**Point defects in crystals that contain cobalt: maximum atomic spin moment and density of states near the Fermi level**

Below are the maximum atomic spin moment and density of states near the Fermi level of 7 point defects in crystals that contain cobalt. The values come from rev-vdW-DF2 calculations done in VASP, not from measurement. The geometries used here come from an earlier relaxation with PBEsol.

```
crystal    crystal structure                                              defect  max. spin moment of an atom (μB)  DOS within 0.4 eV of the Fermi level (states/eV per atom)
TiNbCo4                F-43m                 Ti-on-Nb antisite, cell of 24 atoms                              0.05                                                        1.5
Fe3Co5Pd2               P3m1                                            16.7% Cu                              2.60                                                        1.3
Co3Si               P6_3/mmc                          Mn-doped, cell of 24 atoms                              1.99                                                        1.2
FeCo2Si              Heusler                          Zn-doped, cell of 32 atoms                              2.69                                                        1.0
Co9Cu5                  P3m1                                            11.1% Fe                              2.19                                                        0.9
CoCu5                  P-3m1                                              20% Pd                              1.67                                                        0.7
CoNiSi4                 R-3m  Co-on-Si antisite (10-fold site), cell of 24 atoms                              1.04                                                        0.4
```

No clear tendency links the maximum atomic spin moment to the density of states near the Fermi level in this table. The maximum atomic spin moment ranges from 0.05 μB for the Ti-on-Nb antisite in TiNbCo4 to 2.69 μB for Zn-doped FeCo2Si.